The following table presents calculated values of the density of states near the Fermi level and Fermi velocity for 7 crystals of space group Cmmm. The calculations were performed in CP2K with rev-vdW-DF2.

| crystal | DOS within 0.2 eV of the Fermi level (states/eV per atom) | mean Fermi velocity (×10⁵ m/s) |
|---|---|---|
| TaW3 | 0.39 | 7.4 |
| AlMo | 0.57 | 6.1 |
| TaMo | 0.69 | 6.9 |
| TaMo3 | 0.48 | 7.1 |
| WMo | 0.55 | 7.7 |
| TiTa | 1.78 | 3.5 |
| TaW | 0.74 | 6.4 |

Crystals with a higher density of states near the Fermi level tend to have a lower Fermi velocity, although the relation is not strict. Compared with AlMo, TaMo has the higher density of states near the Fermi level (0.69 states/eV per atom against 0.57 states/eV per atom) and nevertheless the higher Fermi velocity (6.9 ×10⁵ m/s against 6.1 ×10⁵ m/s), contrary to the tendency. The 4 crystals that contain molybdenum have a mean density of states near the Fermi level of 0.57 states/eV per atom, against 0.97 states/eV per atom for the remaining crystals.